## Results for volume per atom, formation energy, density and Young's modulus of crystals that contain indium

Calculated values of the volume per atom, formation energy, density and Young's modulus are given below for 12 crystals that contain indium. They were obtained with r2SCAN+D4, using the unnamed code.

```
crystal	structure	volume per atom (Å³)	formation energy (eV/atom)	density (g/cm³)	Young's modulus (GPa)
In2SeS	P-6m2	28.297	-0.7079	5.00	38
In2SeS	P-3m1	28.265	-0.7079	5.00	38
In3AsP2	I-4m2	26.377	-0.3667	5.05	84
InCuSe2	P6_3/mmc	26.047	-0.3668	5.36	26
Ga3InSe2S2	P3m1	24.383	-0.7207	4.65	47
CuInS2	P6_3/mmc	22.486	-0.5750	4.48	39
Na2In3AgS6	C2/m	20.291	-0.9856	4.71	84
Al2GaInS6	R3	18.422	-1.0197	3.88	119
InCuO2	P6_3/mmc	13.557	-1.3509	6.44	108
GaInCu2O4	P-6m2	12.153	-1.3904	6.42	128
Zn2AlGa2InO8	C2/m	10.591	-2.1797	6.05	224
Al2GaInO6	R3	9.686	-2.6271	5.73	286
```

Among the crystals listed, Al2GaInO6 has the highest Young's modulus, at 286 GPa, whereas the lowest Young's modulus, 26 GPa, belongs to InCuSe2. As a rule, though not without exceptions, the crystals with the larger volumes per atom are those with the lower Young's moduli. An exception is provided by In3AsP2 and CuInS2. The volume per atom is larger for In3AsP2, at 26.377 Å³ compared with 22.486 Å³, yet the Young's modulus of In3AsP2 is higher, at 84 GPa compared with 39 GPa. Averaged over the 3 crystals that contain aluminium, the Young's modulus amounts to 210 GPa. For the rest of the table the corresponding mean is 66 GPa. The calculations do not establish that every one of these crystals can be made, and a number of them exist only on paper.